A table of density and volume per atom for crystals of space group P4/mmm that contain oxygen

Using UPET with PET-OMAD-S, the density and volume per atom were calculated for 8 crystals of space group P4/mmm that contain oxygen, and the table below gives the values. Unlike the other columns, the mean atomic mass is not calculated but follows directly from the formula.

| crystal | density (g/cm³) | mean atomic mass (u) | volume per atom (Å³) |
|---|---|---|---|
| Ca2ScNbO6 | 4.1 | 31 | 12.74 |
| CrReO6 | 5.6 | 42 | 12.39 |
| BaSr2Ge3O9 | 6.6 | 45 | 11.33 |
| Sr2GaAgO4 | 5.8 | 52 | 15.03 |
| W2TeO9 | 6.2 | 53 | 14.16 |
| CsNb2TlO7 | 6.2 | 58 | 15.45 |
| BaCaHf2O6 | 7.6 | 63 | 13.86 |
| YCd4SbO4 | 6.9 | 72 | 17.55 |

A tendency can be seen for the mean atomic mass to be higher in crystals whose volume per atom is larger. For Ca2ScNbO6 and BaSr2Ge3O9 the tendency does not hold. With 12.74 Å³, the volume per atom of Ca2ScNbO6 is larger than the 11.33 Å³ of BaSr2Ge3O9, yet its mean atomic mass, 31 u, is lower than 45 u. YCd4SbO4 has the largest volume per atom in the table, 17.55 Å³, and BaSr2Ge3O9 the smallest volume per atom, 11.33 Å³.